Calculations with r2SCAN+D3(BJ)-ATM in the unnamed code provided the band gap and density for the 9 crystals of three elements in the following table.

| crystal | structure | band gap (eV) | density (g/cm³) |
|---|---|---|---|
| Pt8SiGe3 | P4/mmm | 0.000 | 15.437 |
| Ga2InAs3 | Imm2 | 0.595 | 5.466 |
| ZrHf2Se6 | P-31m | 0.767 | 6.656 |
| NbVO5 | Cm | 2.095 | 4.074 |
| La4N2O3 | Pnnm | 2.098 | 6.705 |
| Na3CuI4 | R-3m | 2.292 | 4.447 |
| Zn3BeS4 | P-43m | 3.451 | 3.846 |
| NaLi3H4 | Pm-3m | 4.102 | 1.048 |
| HfSiO4 | P-6m2 | 5.325 | 3.276 |

Of all entries, Pt8SiGe3 has the highest density (15.437 g/cm³) and NaLi3H4 the lowest (1.048 g/cm³). Where the density is higher, the band gap is in most cases smaller. For La4N2O3 and Ga2InAs3, the tendency is reversed. Although La4N2O3 has the higher density (6.705 g/cm³ against 5.466 g/cm³), its band gap of 2.098 eV is larger than that of Ga2InAs3, 0.595 eV.